# Results for crystals of space group Pmc2_1 that contain oxygen: lattice parameter b, band gap, mean nearest-neighbour distance and density

Calculations with PBE in the unnamed code give the lattice parameter b, band gap, mean nearest-neighbour distance and density listed below for 8 crystals of space group Pmc2_1 that contain oxygen.

```
crystal    b (Å)  band gap (eV)  mean nearest-neighbour distance (Å)  density (g/cm³)
InAuSnO4  5.9041          0.000                                2.100            8.485
InAgSnO4  5.8292          0.000                                2.119            6.991
InCuSnO4  5.3927          0.000                                2.041            6.523
NaInSnO4  5.6090          1.521                                2.135            5.809
LiInSnO4  5.2034          1.876                                2.019            5.756
MgZnSnO4  5.2938          1.595                                1.979            5.426
TaNbO5    5.7620          2.744                                1.862            4.689
MgZnO2    5.6734          2.044                                1.988            4.123
```

- The density is highest for InAuSnO4, at 8.485 g/cm³, and lowest for MgZnO2, at 4.123 g/cm³.
- As a general tendency, the band gap is smaller where the density is higher.
- One exception concerns LiInSnO4 and MgZnSnO4. The density is higher for LiInSnO4 (5.756 g/cm³) than for MgZnSnO4 (5.426 g/cm³), while the band gap of LiInSnO4, at 1.876 eV, is larger than that of MgZnSnO4, at 1.595 eV.
- Averaged over the 5 crystals that contain indium, the density is 6.713 g/cm³. For the remaining crystals the mean is 4.746 g/cm³.
- For InCuSnO4 6.523 g/cm³, InAgSnO4 6.991 g/cm³, InAuSnO4 8.485 g/cm³, where one element is replaced by the next one down its group, the density increases at each step.

These calculations say nothing about whether each crystal can be made. Some of them exist only on paper.